# The surface energy and mean nearest-neighbour distance of films with (110) faces that contain chlorine

Listed below are the surface energy and mean nearest-neighbour distance of 8 films with (110) faces that contain chlorine, each of them calculated at the MACE-MPA-0 level with MACE.

```
crystal        crystal structure    film  surface energy (J/m²)  mean nearest-neighbour distance (Å)
Cs4TlCl5(110)                 I4  22.7 Å                    0.2                                3.307
K6BrCl5(110)                P2/m   3.9 Å                    0.3                                2.913
Cs2PbCl6(110)              Fm-3m   3.8 Å                    0.1                                2.810
NaCl(110)              rock salt  15.8 Å                    0.4                                2.804
ThCl4(110)              I4_1/amd  11.9 Å                    0.2                                2.708
CsKSnCl6(110)              F-43m  14.9 Å                    0.1                                2.704
Li2BrCl(110)              P4/mmm  10.7 Å                    0.1                                2.558
Li3ICl2(110)              I4/mmm  13.7 Å                    0.0                                2.543
```

Within this set, Cs4TlCl5(110) has the largest mean nearest-neighbour distance, at 3.307 Å, whereas Li3ICl2(110) has the smallest mean nearest-neighbour distance, at 2.543 Å. In most cases, a crystal whose mean nearest-neighbour distance is larger than that of another also has the higher surface energy of the two, though some pairs depart from this pattern. Cs4TlCl5(110) runs against this tendency: its mean nearest-neighbour distance of 3.307 Å is larger than that of NaCl(110) (2.804 Å), yet its surface energy, 0.2 J/m², is lower than the 0.4 J/m² found for NaCl(110). The comparison of Cs2PbCl6(110) with ThCl4(110) gives a further exception. Here the larger mean nearest-neighbour distance belongs to Cs2PbCl6(110) (2.810 Å, against 2.708 Å for ThCl4(110)), while the surface energy of Cs2PbCl6(110), at 0.1 J/m², is lower than the 0.2 J/m² found for ThCl4(110). Cs2PbCl6(110) and NaCl(110) share almost the same mean nearest-neighbour distance (2.810 Å as against 2.804 Å), and yet the surface energy of Cs2PbCl6(110), 0.1 J/m², stands clearly apart from the 0.4 J/m² of NaCl(110).